## Net spin moment per atom and degree of spin polarisation near the Fermi level for a set of crystals of three elements

Listed below are the net spin moment per atom and degree of spin polarisation near the Fermi level of 8 crystals of three elements. All values were obtained from RPBE calculations in SIESTA. All crystal structures were relaxed beforehand with PBE.

\begin{tabular}{lrrr}
\hline
crystal & structure & net moment per atom (μB) & degree of spin polarisation (\%) \\
\hline
MnZnPd2 & Pmmm & 1.11 & 16.5 \\
ScMnO3 & R-3c & 0.80 & 100.0 \\
LaMnSi2 & Cmcm & 0.48 & 14.9 \\
Fe3CoB4 & Pm & 0.45 & 66.8 \\
VPtSi & half-Heusler & 0.33 & 99.9 \\
TiTaCo & P3m1 & 0.24 & 23.6 \\
MnCrO3 & R-3 & 0.20 & 92.3 \\
VMoN2 & P4/mmm & 0.17 & 16.2 \\
\hline
\end{tabular}

The degree of spin polarisation near the Fermi level and the net spin moment per atom show no systematic relation here. Of the crystals in the table, ScMnO3 has the highest degree of spin polarisation near the Fermi level (100.0 %) and LaMnSi2 the lowest degree of spin polarisation near the Fermi level (14.9 %).